The table gives calculated density of states near the Fermi level, volume per atom and lattice parameter c for 7 crystals with the hcp structure. The calculations were done in VASP at the PBE+SOC level.

<table>
<tr><th>crystal</th><th>DOS within 0.2 eV of the Fermi level (states/eV per atom)</th><th>volume per atom (Å³)</th><th>c (Å)</th></tr>
<tr><td>Ru</td><td>0.838</td><td>13.7</td><td>4.2774</td></tr>
<tr><td>Tc</td><td>0.995</td><td>14.3</td><td>4.3864</td></tr>
<tr><td>Re</td><td>0.751</td><td>15.0</td><td>4.4792</td></tr>
<tr><td>Ti</td><td>1.100</td><td>17.3</td><td>4.6497</td></tr>
<tr><td>Lu</td><td>1.729</td><td>29.0</td><td>5.4539</td></tr>
<tr><td>Y</td><td>1.982</td><td>32.8</td><td>5.6713</td></tr>
<tr><td>Na</td><td>0.464</td><td>36.8</td><td>6.1635</td></tr>
</table>

For these crystals, the ranking by lattice parameter c matches the ranking by volume per atom all the way through.